## Results for films that contain palladium: surface energy and mean nearest-neighbour distance

For 11 films that contain palladium, the surface energy and mean nearest-neighbour distance come from calculations with PET-OMat-S in UPET 0.3.1. The table collects them.

```
crystal	crystal structure	film	surface energy (J/m²)	mean nearest-neighbour distance (Å)
Lu2InPd2(100)	P4/mbm	7.5 Å	1.165	2.8294
LiPd2Bi(110)	P4/mmm	9.7 Å	0.405	2.7145
PdSn(010)	Pnma	5.9 Å	0.883	2.6784
HfPd2(110)	I4/mmm	4.8 Å	1.446	2.6621
CoPd3(111)	Cu3Au type	8.9 Å	1.406	2.6515
Ni3Pd2(100)	C2/m	11.2 Å	1.900	2.5084
Pd4Se(001)	P-42_1c	8.5 Å	1.064	2.4688
NbPd2MoSi2(100)	Pmn2_1	3.7 Å	1.949	2.4517
PdPtSi2(100)	Pmn2_1	3.6 Å	1.092	2.4353
PdSi(010)	Pnma	5.2 Å	1.167	2.4114
Pd2SiGe(100)	Pmn2_1	3.5 Å	0.979	2.3624
```

At the top of the range in surface energy is NbPd2MoSi2(100), with 1.949 J/m². At the bottom is LiPd2Bi(110), with 0.405 J/m². The surface energy does not follow the mean nearest-neighbour distance in any clear way here. Compare Pd4Se(001) (mean nearest-neighbour distance 2.4688 Å, surface energy 1.064 J/m²) with NbPd2MoSi2(100) (mean nearest-neighbour distance 2.4517 Å, surface energy 1.949 J/m²). The mean nearest-neighbour distances nearly match, the surface energies do not.